Computed outward shift of the neighbours, maximum shift of a host atom and maximum gap near the Fermi level of point defects in crystals that contain gallium

Each row of the table is one of 12 point defects in crystals that contain gallium, and the columns give the outward shift of the neighbours, maximum shift of a host atom and maximum gap near the Fermi level. All values come from calculations with r2SCAN, run in the unnamed plane-wave code.

| crystal | crystal structure | defect | mean outward shift of neighbours (Å) | max. shift of a host atom (Å) | max. gap near the Fermi level (eV) |
|---|---|---|---|---|---|
| GaAl3As4 | Amm2 | Al-on-Ga antisite, cell of 64 atoms | 0.0 | 0.003 | 1.627 |
| GaInAsP | Pmm2 | Ga-on-As antisite (next to 4 Ga), cell of 24 atoms | 0.0 | 0.043 | 0.356 |
| LuAl2GaO6 | R3 | Al-on-Ga antisite, cell of 40 atoms | -0.1 | 0.069 | 5.161 |
| ScGaCu2O4 | P-3m1 | Cu vacancy, cell of 31 atoms | 0.1 | 0.091 | 1.567 |
| Sc3Al2GaN6 | R3 | Ga-on-Sc antisite, cell of 24 atoms | -0.1 | 0.128 | 3.204 |
| GaSb | zinc blende | Ga-on-Sb antisite, cell of 32 atoms | -0.2 | 0.183 | 0.322 |
| Ga6Sb2AsP3 | C2 | P-on-Ga antisite (site 2 of 3), cell of 48 atoms | 0.0 | 0.264 | 0.474 |
| Sc2GaInO6 | Cm | Ga-on-Sc antisite (site 2 of 2), cell of 30 atoms | 0.0 | 0.325 | 3.540 |
| Ga4In2SeS5 | – | S vacancy (site 1 of 5), sheet, cell of 35 atoms | -0.2 | 0.382 | 0.970 |
| Al3GaO6 | Cm | Al vacancy (site 1 of 3), cell of 29 atoms | 0.2 | 0.384 | 4.045 |
| Ga2TeS2 | I4_1md | Te vacancy, cell of 39 atoms | -0.4 | 0.412 | 1.316 |
| GaCuSeS | Cc | S vacancy, +0.75% biaxial strain in the (001) plane, cell of 31 atoms | 0.1 | 0.679 | 0.886 |

The maximum gap near the Fermi level ranges from 0.322 eV for the Ga-on-Sb antisite in GaSb to 5.161 eV for the Al-on-Ga antisite in LuAl2GaO6. In this table, the outward shift of the neighbours and the maximum gap near the Fermi level show no clear relation to each other. If the table is split into the 4 crystals that contain oxygen and the rest, the mean maximum gap near the Fermi level is 3.578 eV for the first group and 1.144 eV for the second.